Table of gap between filled and empty levels, outward shift of the neighbours and maximum shift of a host atom for sulfur vacancies in crystals that contain sulfur

This table covers 9 sulfur vacancies in crystals that contain sulfur. For each crystal it gives the gap between filled and empty levels, outward shift of the neighbours and maximum shift of a host atom. The values come from calculations with PBE, run in the unnamed plane-wave code.

```json
[
  {"crystal": "CdHgTeS", "crystal structure": "P3m1", "defect": "S vacancy, cell of 35 atoms", "gap between filled and empty levels (eV)": 0.000, "mean outward shift of neighbours (Å)": 0.7, "max. shift of a host atom (Å)": 0.762},
  {"crystal": "WS2", "crystal structure": "–", "defect": "S vacancy, sheet, cell of 35 atoms", "gap between filled and empty levels (eV)": 1.291, "mean outward shift of neighbours (Å)": 0.0, "max. shift of a host atom (Å)": 0.093},
  {"crystal": "Zn7CdS8", "crystal structure": "P3m1", "defect": "S vacancy (site 8 of 8), cell of 47 atoms", "gap between filled and empty levels (eV)": 1.359, "mean outward shift of neighbours (Å)": -0.1, "max. shift of a host atom (Å)": 0.798},
  {"crystal": "Zr2TeSeS2", "crystal structure": "–", "defect": "S vacancy (site 2 of 2), sheet, cell of 35 atoms", "gap between filled and empty levels (eV)": 0.000, "mean outward shift of neighbours (Å)": 0.5, "max. shift of a host atom (Å)": 0.465},
  {"crystal": "NbReMoS6", "crystal structure": "–", "defect": "S vacancy (next to 1 Mo and 2 Re), sheet, cell of 26 atoms", "gap between filled and empty levels (eV)": 0.372, "mean outward shift of neighbours (Å)": 0.0, "max. shift of a host atom (Å)": 0.090},
  {"crystal": "AlCuSeS", "crystal structure": "Cm", "defect": "S vacancy, −2.25% biaxial strain in the (11-20) plane, cell of 35 atoms", "gap between filled and empty levels (eV)": 0.626, "mean outward shift of neighbours (Å)": -0.6, "max. shift of a host atom (Å)": 0.659},
  {"crystal": "Li3PSe2S2", "crystal structure": "P-42_1m", "defect": "S vacancy, cell of 31 atoms", "gap between filled and empty levels (eV)": 1.953, "mean outward shift of neighbours (Å)": -0.5, "max. shift of a host atom (Å)": 0.708},
  {"crystal": "MgS", "crystal structure": "rock salt", "defect": "S vacancy, cell of 53 atoms", "gap between filled and empty levels (eV)": 1.243, "mean outward shift of neighbours (Å)": -0.1, "max. shift of a host atom (Å)": 0.073},
  {"crystal": "ZnS", "crystal structure": "wurtzite", "defect": "S vacancy, cell of 35 atoms", "gap between filled and empty levels (eV)": 2.005, "mean outward shift of neighbours (Å)": -0.2, "max. shift of a host atom (Å)": 0.561}
]
```

The gap between filled and empty levels does not follow the maximum shift of a host atom in any clear way here. The largest maximum shift of a host atom belongs to the S vacancy in Zn7CdS8. The smallest maximum shift of a host atom belongs to the S vacancy in MgS.